### Films that contain bismuth: ionisation energy, minimum direct gap, electron affinity and surface energy

The calculations used PBEsol as implemented in Quantum ESPRESSO 7.5. They were carried out for 9 films that contain bismuth. The table gives the resulting ionisation energy, minimum direct gap, electron affinity and surface energy.

| crystal | crystal structure | film | ionisation energy (eV) | minimum direct gap (eV) | electron affinity (eV) | surface energy (J/m²) |
|---|---|---|---|---|---|---|
| Na3Bi(10-10) | P6_3/mmc | 4.7 Å | 2.757 | 0.219 | 2.54 | 0.46 |
| SrHfBiSb(11-20) | R3m | 4.3 Å | 4.214 | 0.769 | 3.47 | 0.65 |
| Bi4PClO4(010) | C2/m | 7.7 Å | 4.544 | 1.003 | 3.54 | 0.62 |
| AlBBiAs(11-20) | R3m | 7.9 Å | 4.683 | 0.731 | 4.26 | 0.75 |
| TaBiTe4(100) | Pmn2_1 | 3.9 Å | 5.516 | 1.900 | 3.71 | 0.22 |
| Bi2O3(001) | Pccn | 5.6 Å | 6.511 | 1.548 | 4.96 | 0.83 |
| LiBiO3(11-20) | R-3c | 8.1 Å | 7.154 | 0.249 | 6.90 | 1.17 |
| BiPO4(001) | Cmcm | 14.4 Å | 7.269 | 3.800 | 3.51 | 0.39 |
| CsBiF6(11-20) | R-3 | 12.0 Å | 9.559 | 3.105 | 6.47 | 0.07 |

Where the minimum direct gap is larger, the ionisation energy is mostly higher too. An exception appears with Bi4PClO4(010) and LiBiO3(11-20). With 1.003 eV, Bi4PClO4(010) has the larger minimum direct gap, while LiBiO3(11-20) has 0.249 eV. The ionisation energy of Bi4PClO4(010), 4.544 eV, is lower than the 7.154 eV of LiBiO3(11-20). The largest minimum direct gap in the table belongs to BiPO4(001), with 3.800 eV. The smallest belongs to Na3Bi(10-10), with 0.219 eV.